**Results for films with (010) faces: work function and maximum atomic spin moment**

Listed below are the work function and maximum atomic spin moment of 17 films with (010) faces, as calculated with PBE using VASP.

```json
[
  {"crystal": "Ti2Ta3W5(010)", "crystal structure": "–", "film": "12 Å, Ti at the surface", "work function (eV)": 4.6, "max. spin moment of an atom (μB)": 0.082},
  {"crystal": "Ni2AgAu(010)", "crystal structure": "C2/m", "film": "5.5 Å", "work function (eV)": 4.5, "max. spin moment of an atom (μB)": 0.650},
  {"crystal": "TiAl2CoPt2(010)", "crystal structure": "Amm2", "film": "5.8 Å", "work function (eV)": 4.5, "max. spin moment of an atom (μB)": 0.797},
  {"crystal": "Co2Si(010)", "crystal structure": "Pnma", "film": "7.4 Å", "work function (eV)": 4.8, "max. spin moment of an atom (μB)": 1.217},
  {"crystal": "AlCo(010)", "crystal structure": "C2/m", "film": "5.8 Å", "work function (eV)": 4.6, "max. spin moment of an atom (μB)": 1.243},
  {"crystal": "Nb5V2Mn3(010)", "crystal structure": "–", "film": "11 Å, V at the surface", "work function (eV)": 4.6, "max. spin moment of an atom (μB)": 1.902},
  {"crystal": "FeNiB2(010)", "crystal structure": "Amm2", "film": "8.7 Å", "work function (eV)": 4.6, "max. spin moment of an atom (μB)": 2.037},
  {"crystal": "Na2CoRuO4(010)", "crystal structure": "C2/m", "film": "7.6 Å", "work function (eV)": 3.4, "max. spin moment of an atom (μB)": 2.586},
  {"crystal": "Ti2CrN3(010)", "crystal structure": "Immm", "film": "6.3 Å", "work function (eV)": 3.3, "max. spin moment of an atom (μB)": 2.731},
  {"crystal": "Fe3Co2Ni(010)", "crystal structure": "Cmmm", "film": "5.8 Å", "work function (eV)": 4.8, "max. spin moment of an atom (μB)": 2.926},
  {"crystal": "Fe3CoNi2(010)", "crystal structure": "C2/m", "film": "7.2 Å", "work function (eV)": 4.6, "max. spin moment of an atom (μB)": 2.939},
  {"crystal": "Fe3Co2Pt(010)", "crystal structure": "Cmmm", "film": "17.5 Å", "work function (eV)": 4.6, "max. spin moment of an atom (μB)": 3.038},
  {"crystal": "MnFe6Co(010)", "crystal structure": "–", "film": "8 Å, Mn at the surface", "work function (eV)": 4.7, "max. spin moment of an atom (μB)": 3.303},
  {"crystal": "MnFeCo2(010)", "crystal structure": "Immm", "film": "6.1 Å", "work function (eV)": 4.7, "max. spin moment of an atom (μB)": 3.417},
  {"crystal": "BaMnCoGe2(010)", "crystal structure": "Fdd2", "film": "5.3 Å", "work function (eV)": 2.7, "max. spin moment of an atom (μB)": 3.562},
  {"crystal": "MnIrSi(010)", "crystal structure": "Pnma", "film": "5.8 Å", "work function (eV)": 4.7, "max. spin moment of an atom (μB)": 3.615},
  {"crystal": "MnCuAs(010)", "crystal structure": "Pnma", "film": "3.7 Å", "work function (eV)": 4.1, "max. spin moment of an atom (μB)": 3.751}
]
```

When the crystals are compared by maximum atomic spin moment, no consistent trend in the work function is observed. For BaMnCoGe2(010) and MnIrSi(010), nearly identical maximum atomic spin moments (3.562 μB vs 3.615 μB) are accompanied by distinctly different work functions (2.7 eV vs 4.7 eV).